Calculations with PBEsol in VASP were carried out for 7 crystals that contain tin, and the resulting volume per atom, formation energy, elastic constant C11 and elastic constant C12 are tabulated below.

```
crystal	structure	volume per atom (Å³)	formation energy (eV/atom)	C11 (GPa)	C12 (GPa)
InAgSn	half-Heusler	25.352	0.116	51.0	55
HgSn2	fluorite	28.142	0.075	61.9	49
MgHgSn2As4	I-4	27.866	-0.132	71.8	44
CaSn3Se4	Pm-3m	26.216	-0.849	137.5	14
CuAuSn	I4/mmm	17.737	-0.130	142.5	79
AlSnS2F	P4/mmm	16.724	-1.365	172.0	67
SrSnO3	cubic perovskite	13.424	-2.306	306.8	82
```

At one end of the range lies InAgSn, whose formation energy of 0.116 eV/atom is the highest in the table. At the other end lies SrSnO3, with -2.306 eV/atom. A tendency can be seen in the table: where the elastic constant C11 is higher, the formation energy is usually lower. The trend does not hold for CuAuSn and MgHgSn2As4: although CuAuSn has the higher elastic constant C11 of the two (142.5 GPa against 71.8 GPa), its formation energy of -0.130 eV/atom is higher than the -0.132 eV/atom of MgHgSn2As4.